# Computed mean nearest-neighbour distance and density of states near the Fermi level, crystals that contain lead

Entries: 8 crystals that contain lead. Columns: mean nearest-neighbour distance and density of states near the Fermi level, as calculated with PBEsol in SIESTA. Unlike the other columns, the mean atomic mass needs no calculation: the formula fixes it.

| crystal | structure | mean atomic mass (u) | mean nearest-neighbour distance (Å) | DOS within 0.2 eV of the Fermi level (states/eV per atom) |
|---|---|---|---|---|
| Pb5Bi | R32 | 207 | 3.497 | 0.501 |
| WPb2 | P6_222 | 199 | 2.976 | 0.652 |
| ZrPb | CsCl type | 149 | 3.124 | 1.414 |
| GePb2C | R3m | 125 | 2.439 | 0.255 |
| BaTa2PbO6 | P4/mmm | 80 | 2.196 | 0.332 |
| HfNbPb2O6 | P4/mmm | 78 | 2.197 | 0.333 |
| SrPbO3 | cubic perovskite | 69 | 2.309 | 0.374 |
| TiNbPb2O6 | P4/mmm | 65 | 2.132 | 0.239 |

The density of states near the Fermi level is highest for ZrPb and lowest for TiNbPb2O6, at 1.414 states/eV per atom and 0.239 states/eV per atom. As a rule, though not without exceptions, a crystal with a higher density of states near the Fermi level also has a larger mean nearest-neighbour distance.

Not every pair follows this. For HfNbPb2O6 the density of states near the Fermi level is 0.333 states/eV per atom, for GePb2C it is 0.255 states/eV per atom, yet the mean nearest-neighbour distance of HfNbPb2O6, at 2.197 Å, is smaller than the 2.439 Å of GePb2C. Averaged over the 4 crystals that contain oxygen, the density of states near the Fermi level is 0.320 states/eV per atom, against 0.706 states/eV per atom for the remaining ones.